# Gap between filled and empty levels and maximum atomic spin moment for a set of point defects in crystals that contain aluminium

The gap between filled and empty levels and maximum atomic spin moment shown below were computed for 8 point defects in crystals that contain aluminium using PBE+D4 in VASP. All calculations start from crystal structures that were first relaxed with PBE.

| crystal | crystal structure | defect | gap between filled and empty levels (eV) | max. spin moment of an atom (μB) |
|---|---|---|---|---|
| AlBN2 | – | C-doped, sheet, cell of 32 atoms | 1.067 | 0.31 |
| AlN | zinc blende | N interstitial, cell of 55 atoms | 0.858 | 0.44 |
| AlInO3 | Imma | 16.7% N | 0.654 | 0.54 |
| CsAlBr4 | Pnma | Br interstitial, cell of 25 atoms | 0.653 | 0.44 |
| InAlN2 | R3m | Al vacancy, cell of 27 atoms | 0.035 | 0.40 |
| Al2O3 | C2/m | Al vacancy (6-fold site), cell of 29 atoms | 0.000 | 0.43 |
| AlGaInN3 | Cm | Al vacancy (site 1 of 2), cell of 23 atoms | 0.000 | 0.52 |
| LiAlS2 | P3m1 | Al-on-S antisite (next to 3 Al and 1 Li), cell of 36 atoms | 0.000 | 0.08 |

At one end of the range stands AlInO3 with 16.7% N, with a maximum atomic spin moment of 0.54 μB, and at the other the Al-on-S antisite in LiAlS2, with 0.08 μB. The gap between filled and empty levels does not follow the maximum atomic spin moment in any recognizable way across these crystals. The mean maximum atomic spin moment is 0.49 μB among the 3 crystals that contain indium and 0.34 μB among the remaining ones.